Films with (100) faces and their calculated surface energy and net spin moment per atom

For 12 films with (100) faces, the surface energy and net spin moment per atom were calculated with r2SCAN, using VASP 6.6.1. The results are given in the table below.

```
crystal       crystal structure    film  surface energy (J/m²)  net moment per atom (μB)
CsCrCl3(100)               C2/m   6.2 Å                   0.14                      0.80
MnSeO3(100)                Pnma  12.0 Å                   0.56                      1.00
VO2(100)               P4_2/mnm  11.3 Å                   0.73                      0.33
NiAsO4(100)              I4_1md   9.3 Å                   0.74                      0.17
NbCrO4(100)               I-4m2   3.9 Å                   0.76                      0.50
TiNbO4(100)               I-4m2   5.9 Å                   0.90                      0.08
NbVO4(100)              P-42_1m   4.7 Å                   1.12                      0.33
NaNiO2(100)                C2/m  10.1 Å                   1.27                      0.25
CrO2(100)              P4_2/mnm   8.8 Å                   1.32                      0.67
CaRuO3(100)                Pnma  11.1 Å                   1.42                      0.40
Ni4Pd(100)                 C2/m  10.8 Å                   2.03                      0.69
Mg4NiO5(100)               C2/m   8.6 Å                   3.47                      0.23
```

There is no clear tendency linking the net spin moment per atom to the surface energy here. The largest net spin moment per atom in the table belongs to MnSeO3(100), at 1.00 μB, and the smallest to TiNbO4(100), at 0.08 μB. The 3 crystals that contain chromium have a mean net spin moment per atom of 0.66 μB, while the others have a mean of 0.39 μB.